**Crystals that contain germanium and their bulk modulus, effective hole mass and shear modulus**

The table below lists the bulk modulus, effective hole mass and shear modulus of 7 crystals that contain germanium, calculated with PW91 in VASP 6.6.1.

| crystal | bulk modulus (GPa) | hole mass (mₑ) | shear modulus (GPa) |
|---|---|---|---|
| GeTe (R3m) | 33.3 | 0.20 | 23.76 |
| Si7Ge8Sn (P-4m2) | 70.2 | 0.11 | 50.91 |
| ZrPtGe (half-Heusler) | 144.2 | 0.37 | 58.57 |
| HfPtGe (half-Heusler) | 150.6 | 0.30 | 59.84 |
| TiNiGe (half-Heusler) | 145.4 | 0.87 | 81.29 |
| GeSnO4 (Cmmm) | 197.7 | 1.41 | 100.80 |
| SiGeO4 (Cmmm) | 247.0 | 1.32 | 158.93 |

At 1.41 mₑ, the effective hole mass of GeSnO4 is the largest in the table, while Si7Ge8Sn has the smallest, 0.11 mₑ. In general, a larger effective hole mass goes with a higher shear modulus in this table, though not in every case. One case against the tendency: GeTe, with a larger effective hole mass than Si7Ge8Sn (0.20 mₑ against 0.11 mₑ), has a shear modulus of 23.76 GPa, which is lower than the 50.91 GPa of Si7Ge8Sn.